# Calculated change in volume per atom and distance to the site's neighbours of point defects in crystals that contain tin

For 11 point defects in crystals that contain tin, the table gives the change in volume per atom and distance to the site's neighbours as we calculate them with PBE, using GPAW.

| crystal | crystal structure | defect | change in volume (%) | mean distance to neighbours (Å) |
|---|---|---|---|---|
| SiSnC2 | P3m1 | 16.7% Bi | 4.7 | 2.525 |
| Si2Sn | I-4m2 | 5% As | 0.9 | 2.535 |
| SiGe2Sn | I-42d | As-doped, cell of 32 atoms | 1.0 | 2.605 |
| Si2Ge5Sn | Cm | 20% In | 5.6 | 2.681 |
| Ge2SnPb | P-4m2 | 25% P | 0.3 | 2.701 |
| LiPd2Sn | Heusler | Fe-doped, cell of 32 atoms | −0.6 | 2.709 |
| GeSn | zinc blende | 25% As | 3.1 | 2.752 |
| CuAu2Sn3 | P-3m1 | 16.7% Sb | 0.5 | 2.845 |
| Sn4Pb2Se3S3 | Pm | 25% Sb | −0.7 | 2.940 |
| SnPbSeS | Pmm2 | 12.5% Ga | −1.9 | 2.979 |
| ZnSnTe2 | Pm | 12.5% Ag | −3.3 | 3.317 |

In most cases, a larger change in volume per atom goes with a smaller distance to the site's neighbours. Si2Ge5Sn with 20% In and Si2Sn with 5% As go against this tendency: Si2Ge5Sn with 20% In has the larger change in volume per atom (5.6 % against 0.9 %), yet its distance to the site's neighbours is larger, 2.681 Å against 2.535 Å. Of all entries, ZnSnTe2 with 12.5% Ag shows the largest distance to the site's neighbours (3.317 Å) and SiSnC2 with 16.7% Bi the smallest distance to the site's neighbours (2.525 Å). Averaged over the 4 crystals that contain silicon, the distance to the site's neighbours is 2.587 Å, against 2.892 Å for the remaining crystals.